The table lists gap between filled and empty levels and maximum shift of a host atom for 6 point defects in crystals that contain sulfur, all computed with r2SCAN in VASP.

```
crystal	crystal structure	defect	gap between filled and empty levels (eV)	max. shift of a host atom (Å)
Na4Ag4Te2SeS	I4mm	Se-on-Ag antisite, cell of 24 atoms	0.00	0.62
Ni3Pb2S2	R-3m	Pb vacancy (6-fold site), cell of 27 atoms	0.00	0.09
Cd3HgSeS3	P3m1	S-on-Hg antisite, cell of 32 atoms	0.88	1.66
TiSn3SeS7	Cm	Sn vacancy (next to 6 S), cell of 23 atoms	1.04	0.95
Cd2SeS	P3m1	S vacancy (site 1 of 2), cell of 31 atoms	1.39	0.78
Mg2SeS	R3m	H interstitial, cell of 33 atoms	1.45	0.04
```

The maximum shift of a host atom ranges from 0.04 Å for the H interstitial in Mg2SeS to 1.66 Å for the S-on-Hg antisite in Cd3HgSeS3. The gap between filled and empty levels says little about the maximum shift of a host atom here.